## Crystals that contain fluorine: computed band gaps

Collected here are the band gaps of 11 crystals that contain fluorine, as obtained from r2SCAN calculations in GPAW 26.7.0. The crystal structures had been relaxed beforehand with PBE. The mean atomic mass in the table is not a result of the calculations but follows from the formula.

```
crystal	structure	band gap (eV)	mean atomic mass (u)
NiF2	rutile	2.839	32
NaH6SO6F	R3	5.069	12
Rb2SnF6	P-3m1	6.058	45
Cs2NaInF6	Fm-3m	6.141	52
Na4ClF3	Pm-3m	6.247	23
CaLiInF6	P-31c	6.299	31
LiScF4	R-3m	6.577	21
Ca3MgF8	Pm-3m	7.067	25
Rb2ZrF6	P-3m1	7.524	42
Cs2NaYF6	Fm-3m	7.756	49
NaLi2F3	I4/mmm	8.206	16
```

Within this set, the mean atomic mass and the band gap do not follow each other in any clear way. NaLi2F3 has the largest band gap in the table, 8.206 eV, and NiF2 the smallest band gap, 2.839 eV.

Calculations of this kind do not show whether all of these crystals can be made, and some of them exist only on paper.